Calculations with r2SCAN in VASP gave the formation energy, volume per atom and density listed here. The table holds 10 crystals that contain zirconium. Unlike the other columns, the mean atomic mass is not computed. The formula gives it.

| crystal | structure | formation energy (eV/atom) | volume per atom (Å³) | mean atomic mass (u) | density (g/cm³) |
|---|---|---|---|---|---|
| Zr2HfMoN4 | Pmm2 | −1.57 | 11.49 | 64.11 | 9.27 |
| ZrCo6Si6 | P6/mmm | −0.48 | 11.78 | 47.18 | 6.65 |
| Zr2CoNi3Si4 | C222 | −0.83 | 13.55 | 52.98 | 6.49 |
| BaSr2Zr2SnO9 | Cmmm | −3.25 | 14.22 | 50.51 | 5.90 |
| ZrTaN | P31m | −1.23 | 14.51 | 95.39 | 10.92 |
| ZrTaN | P4/nmm | −0.83 | 14.81 | 95.39 | 10.70 |
| ZrAl2Ru | F-43m | −0.58 | 15.87 | 61.56 | 6.44 |
| Zr3Hf5S4 | Cm | −1.20 | 19.68 | 107.86 | 9.10 |
| Zr4Hf8Al3Ga | Fmm2 | −0.16 | 20.78 | 121.47 | 9.70 |
| Zr2As3PS12 | Pm | −0.64 | 26.87 | 45.72 | 2.83 |

ZrTaN (P31m) has the highest density, at 10.92 g/cm³. Zr2As3PS12 has the lowest, at 2.83 g/cm³. Compare density and mean atomic mass. In most cases, the crystal with the higher density also has the higher mean atomic mass. ZrCo6Si6 and ZrAl2Ru are one exception. The density of ZrCo6Si6 is higher (6.65 g/cm³ against 6.44 g/cm³). But its mean atomic mass is lower (47.18 u against 61.56 u). The volume per atom of ZrAl2Ru is 15.87 Å³. For ZrCo6Si6 it is 11.78 Å³. This is why ZrAl2Ru is the less dense crystal, even with the heavier atoms. Density depends only on mass and volume per atom. The density of Zr2HfMoN4 is 9.27 g/cm³. For Zr3Hf5S4, it is 9.10 g/cm³, nearly the same. But the mean atomic mass values are 64.11 u and 107.86 u. 3 crystals here contain nitrogen. Their mean density is 10.30 g/cm³. For the others, it is 6.73 g/cm³.